A table of mean nearest-neighbour distance, maximum zone-centre phonon frequency without LO shift and minimum optical phonon frequency for crystals of space group P4/mmm that contain platinum

For 14 crystals of space group P4/mmm that contain platinum we calculated the mean nearest-neighbour distance, maximum zone-centre phonon frequency without LO shift and minimum optical phonon frequency with PET-MAD-S 1.6, using UPET 0.3.1, and the results are collected in the table below. Unlike the other columns, the mean atomic mass comes straight from the chemical formula and was not calculated.

| crystal | mean nearest-neighbour distance (Å) | max. phonon at Γ, no LO shift (cm⁻¹) | mean atomic mass (u) | min. optical phonon at Γ (cm⁻¹) |
|---|---|---|---|---|
| K2PtF4 | 2.21 | 532 | 50 | 105.5 |
| Al4Cu3Pt | 2.59 | 374 | 62 | 76.6 |
| Al5PtW2 | 2.73 | 359 | 87 | -61.5 |
| Al2PtRu | 2.61 | 338 | 88 | 139.1 |
| Al2PtRh | 2.61 | 395 | 88 | 102.2 |
| PtRhMo6 | 2.77 | 214 | 109 | 86.3 |
| TiAlPt2 | 2.67 | 332 | 116 | 73.6 |
| NbPtMo2 | 2.71 | 236 | 120 | 80.2 |
| PtPb3TeSe3 | 2.96 | 129 | 148 | -97.0 |
| LaPt2Sn | 3.04 | 145 | 162 | -56.1 |
| InPt6As | 2.79 | 174 | 170 | -123.8 |
| Pt5Rh | 2.75 | 204 | 180 | 41.6 |
| InPt6Bi | 2.85 | 169 | 187 | 60.0 |
| TlPt5Pb | 2.81 | 156 | 198 | 55.1 |

At one end of the range sits LaPt2Sn, whose mean nearest-neighbour distance is 3.04 Å, and at the other end sits K2PtF4, with 2.21 Å. The mean nearest-neighbour distance and the maximum zone-centre phonon frequency without LO shift broadly move in opposite directions: a larger mean nearest-neighbour distance usually comes with a lower maximum zone-centre phonon frequency without LO shift. Al5PtW2 and TiAlPt2 go against this tendency: with a mean nearest-neighbour distance of 2.73 Å, Al5PtW2 exceeds TiAlPt2 (2.67 Å) in this respect, yet its maximum zone-centre phonon frequency without LO shift, 359 cm⁻¹, is higher than that of TiAlPt2, 332 cm⁻¹.

In the phonon table, negative frequencies stand for imaginary ones, and an imaginary frequency means that the structure is not stable in this form.